## Films with (001) faces: work function and density of states near the Fermi level from calculation

The table lists the calculated work function and density of states near the Fermi level of 9 films with (001) faces, obtained at the BLYP level with SIESTA. The structures used here had first been relaxed with r2SCAN.

| crystal | crystal structure | film | work function (eV) | DOS within 0.2 eV of the Fermi level (states/eV per atom) |
|---|---|---|---|---|
| Ti2N(001) | rutile | 6.0 Å | 2.2 | 1.04 |
| RhRu2(001) | C2/m | 18.4 Å | 4.4 | 1.12 |
| ScC(001) | rock salt | 9.3 Å | 3.5 | 0.82 |
| Sr2AlO4(001) | I4/mmm | 12.4 Å | 3.5 | 1.08 |
| Nb4O5(001) | P4_2/nmc | 7.2 Å | 3.5 | 0.28 |
| Ni3Se4(001) | C2/m | 10.5 Å | 4.8 | 0.72 |
| Rh2WO6(001) | P4_2/mnm | 18.0 Å | 4.1 | 0.39 |
| V3Cu2(001) | I4/mmm | 6.9 Å | 3.9 | 1.32 |
| NiSi(001) | P2_13 | 8.9 Å | 4.2 | 0.31 |

At one end of the range was Ni3Se4(001), with a work function of 4.8 eV. At the other was Ti2N(001), with 2.2 eV. Knowing the density of states near the Fermi level of a crystal here said little about its work function.